# Calculated density of states near the Fermi level, Fermi velocity and volume per atom of crystals that contain gallium

Using PBEsol+D3(BJ) in GPAW, we obtained the density of states near the Fermi level, Fermi velocity and volume per atom of 7 crystals that contain gallium. The table shows them.

| crystal | DOS within 0.2 eV of the Fermi level (states/eV per atom) | mean Fermi velocity (×10⁵ m/s) | volume per atom (Å³) |
|---|---|---|---|
| Li2GaAu (F-43m) | 0.282 | 10.70 | 13.943 |
| LiGa (Fd-3m) | 0.162 | 4.97 | 14.049 |
| GaAu2 (I4/mmm) | 0.272 | 10.72 | 16.219 |
| GaSe (P6_3/mmc) | 0.387 | 6.80 | 23.231 |
| GaSbP2 (P-4m2) | 0.521 | 5.65 | 23.596 |
| SrGa2 (P6/mmm) | 0.474 | 5.28 | 24.239 |
| GaSe (zinc blende) | 0.841 | 4.05 | 27.049 |

GaSe (zinc blende) has the highest density of states near the Fermi level, 0.841 states/eV per atom. LiGa has the lowest density of states near the Fermi level, 0.162 states/eV per atom. Crystals with a larger volume per atom tend to have a higher density of states near the Fermi level. An exception is LiGa. Its volume per atom of 14.049 Å³ is larger than the 13.943 Å³ of Li2GaAu. Its density of states near the Fermi level of 0.162 states/eV per atom is lower than the 0.282 states/eV per atom of Li2GaAu.